**Results for films with (001) faces: surface energy and mean nearest-neighbour distance**

For 12 films with (001) faces, the surface energy and mean nearest-neighbour distance were calculated with MACE-MPA-0 in MACE 0.3.16. The values are collected in the following table.

| crystal | crystal structure | film | surface energy (J/m²) | mean nearest-neighbour distance (Å) |
|---|---|---|---|---|
| GaMo4S8(001) | F-43m | 9.7 Å | 0.553 | 2.3315 |
| AlNiRu(001) | Cmcm | 3.8 Å | 1.944 | 2.4529 |
| Ag2SeO4(001) | Fddd | 12.5 Å | 0.323 | 1.8717 |
| TiO2(001) | Pnma | 9.1 Å | 0.837 | 1.8717 |
| Al4GeO8(001) | C2/m | 7.6 Å | 1.137 | 1.7969 |
| Sc2AlN3(001) | Immm | 18.3 Å | 2.447 | 2.1032 |
| Al12Mo(001) | Im-3 | 11.3 Å | 1.254 | 2.6934 |
| ScAlN2(001) | I4_1/amd | 4.2 Å | 1.214 | 2.0528 |
| AuSn4(001) | Ccce | 6.4 Å | 0.374 | 2.7747 |
| LaRhSi(001) | P2_13 | 6.3 Å | 1.164 | 2.4920 |
| WMo2Si6(001) | Immm | 19.2 Å | 2.642 | 2.5795 |
| Hf2TiN3(001) | Immm | 9.4 Å | 2.458 | 2.1471 |

Here the surface energy varies without clear regard to the mean nearest-neighbour distance. Among these crystals, AuSn4(001) has the largest mean nearest-neighbour distance, at 2.7747 Å, and Al4GeO8(001) the smallest, at 1.7969 Å.